## Calculated density, volume per atom and formation energy for crystals of space group P-4m2 that contain lead

We calculated the density, volume per atom and formation energy of 11 crystals of space group P-4m2 that contain lead with PBEsol, using the unnamed plane-wave code. The table collects the results. The mean atomic mass is not a calculated result. It follows from the formula.

```
crystal,density (g/cm³),mean atomic mass (u),volume per atom (Å³),formation energy (eV/atom)
CdPbTe2,5.95,143.70,40.08,-0.20
Cs2Pb2Br3Cl3,4.48,102.63,38.05,-1.47
Ge3Pb,6.53,106.27,27.03,0.19
ZnPbS2,5.41,84.17,25.84,-0.47
La2MnCoPb2,8.97,134.35,24.88,-0.17
GePb2C,8.39,124.76,24.69,1.03
Gd2MnCoPb2,10.30,140.46,22.63,-0.17
Y2MnCoPb2,8.81,117.68,22.18,-0.19
GePb4C3,9.06,117.18,21.47,1.25
Au8GePb3,15.33,189.17,20.49,0.01
Au8Ge3Pb,14.11,166.74,19.63,0.14
```

Crystals with a larger volume per atom mostly have a lower density. Compare CdPbTe2 and Cs2Pb2Br3Cl3. The volume per atom of CdPbTe2 is larger, 40.08 Å³ against 38.05 Å³, but its density is higher: 5.95 g/cm³ against 4.48 g/cm³. The larger volume per atom of CdPbTe2 would lower its density, but its atoms are heavier, 143.70 u on average against 102.63 u for Cs2Pb2Br3Cl3. Since density is mean atomic mass over volume per atom, that is enough to make CdPbTe2 the denser crystal. The density ranges from 4.48 g/cm³ for Cs2Pb2Br3Cl3 up to 15.33 g/cm³ for Au8GePb3. Averaged over the 5 crystals that contain germanium, the density is 10.68 g/cm³. Over the remaining ones it is 7.32 g/cm³.